Crystals of four elements, maximum atomic spin moments

For 8 crystals of four elements, maximum atomic spin moments were calculated with LDA+U in GPAW 26.7.0, and the table gives the results. Relaxation of the structures was done earlier, with PBE. Unlike the other columns, mean atomic mass is taken from the formula, not calculated.

| crystal | structure | max. spin moment of an atom (μB) | mean atomic mass (u) |
|---|---|---|---|
| LiFePO4 | I-4 | 3.54 | 22.5 |
| Ba2MnCoO5 | P4/mmm | 3.94 | 52.1 |
| HfTiNi2O6 | R3 | 1.77 | 44.0 |
| LaLu2TiO6 | P3m1 | 0.74 | 63.3 |
| LaCoSO2 | Pmm2 | 1.94 | 52.4 |
| Sr2MnCoO5 | P4/mmm | 3.57 | 41.0 |
| Mn2SbAsO6 | R3m | 3.95 | 40.3 |
| Li4MnCuO4 | P2/m | 4.11 | 21.0 |

At the ends of the maximum atomic spin moment range stand LaLu2TiO6, with 0.74 μB, and Li4MnCuO4, with 4.11 μB. Where the mean atomic mass is higher, the maximum atomic spin moment is mostly smaller. Ba2MnCoO5 and LiFePO4 go against this tendency. The mean atomic mass of Ba2MnCoO5 is 52.1 u and that of LiFePO4 is 22.5 u, but the maximum atomic spin moment of Ba2MnCoO5, 3.94 μB, is larger than that of LiFePO4, 3.54 μB. With mean atomic mass 52.1 u for Ba2MnCoO5 and 52.4 u for LaCoSO2, the two are close, yet their maximum atomic spin moments differ clearly: 3.94 μB against 1.94 μB.